Lattice parameter a, density, entropy at 298 K and shear modulus of crystals with the rock-salt structure that contain nitrogen

We run PET-OMAD-S calculations in UPET on 9 crystals with the rock-salt structure that contain nitrogen and collect their lattice parameter a, density, entropy at 298 K and shear modulus in the table below.

```
crystal  a (Å)  density (g/cm³)  entropy at 298 K (J/(K·mol of atoms))  shear modulus (GPa)
AlN      4.047             4.11                                     10                  222
ScN      4.466             4.40                                     15                  162
TiN      4.203             5.54                                     15                  166
YN       4.855             5.97                                     21                  121
GaN      4.222             7.39                                     19                  155
ZrN      4.550             7.42                                     19                  134
InN      4.651             8.50                                     24                  100
LuN      4.664            12.37                                     25                  142
HfN      4.497            14.06                                     22                  160
```

HfN has the highest density in the table, 14.06 g/cm³, and AlN has the lowest, 4.11 g/cm³. If we compare any two crystals, the one with the higher entropy at 298 K most often has the higher density as well. YN breaks this: its entropy at 298 K is 21 J/(K·mol of atoms) against 19 J/(K·mol of atoms) for ZrN, so it has the higher entropy at 298 K, yet its density of 5.97 g/cm³ is lower than the 7.42 g/cm³ of ZrN. In the series AlN 4.11 g/cm³, GaN 7.39 g/cm³, InN 8.50 g/cm³, one element moves down its group, and the density climbs at every step.